Below, 17 crystals that contain nitrogen are listed together with their formation energy, shear modulus and elastic constant C11. All values were computed in UPET with PET-OMat-S.

\begin{tabular}{lrrrr}
\hline
crystal & structure & formation energy (eV/atom) & shear modulus (GPa) & C11 (GPa) \\
\hline
InTlSbN & P3m1 & 0.239 & 5.7 & 77.7 \\
GaN & rock salt & -0.045 & 131.0 & 308.4 \\
Ba2CaN2 & I4/mmm & -0.295 & 18.5 & 63.6 \\
AlBAsN & P3m1 & -0.560 & 95.5 & 303.3 \\
Al5As2N3 & I-4m2 & -0.730 & 49.6 & 167.5 \\
TiCoN2 & P3m1 & -0.747 & 59.8 & 343.0 \\
YAl2InN4 & P-42m & -0.960 & 58.5 & 200.9 \\
Ti2NbC2N & I4mm & -1.055 & 166.2 & 490.8 \\
Y5Ga2N7 & R3m & -1.117 & 34.8 & 168.8 \\
TaNb2N3 & P-6m2 & -1.165 & 215.7 & 601.2 \\
TiNbN2 & P-6m2 & -1.345 & 186.6 & 529.1 \\
ZrTiNbN3 & P3m1 & -1.493 & 124.8 & 410.9 \\
YScAlN3 & P3m1 & -1.517 & 105.8 & 342.8 \\
Zr3HfNb2N6 & P3m1 & -1.523 & 121.8 & 404.4 \\
Hf4CN3 & Pm-3m & -1.644 & 158.3 & 530.6 \\
Zr2Hf2NbN5 & I4/mmm & -1.647 & 125.1 & 430.7 \\
ZrHf5N6 & P-3m1 & -1.811 & 134.8 & 420.3 \\
\hline
\end{tabular}

- Shear modulus and elastic constant C11 are positively correlated in this set: crystals whose shear modulus is higher mostly have a higher elastic constant C11.
- One exception concerns GaN and Zr3HfNb2N6. The shear modulus is higher for GaN (131.0 GPa) than for Zr3HfNb2N6 (121.8 GPa), whereas the elastic constant C11 is lower for GaN (308.4 GPa) than for Zr3HfNb2N6 (404.4 GPa).
- For the crystals that contain niobium, 6 in number, the shear modulus averages 156.7 GPa. The others average 77.5 GPa.
- With 215.7 GPa, TaNb2N3 has the highest shear modulus of all entries, whereas the shear modulus of InTlSbN, 5.7 GPa, is the lowest.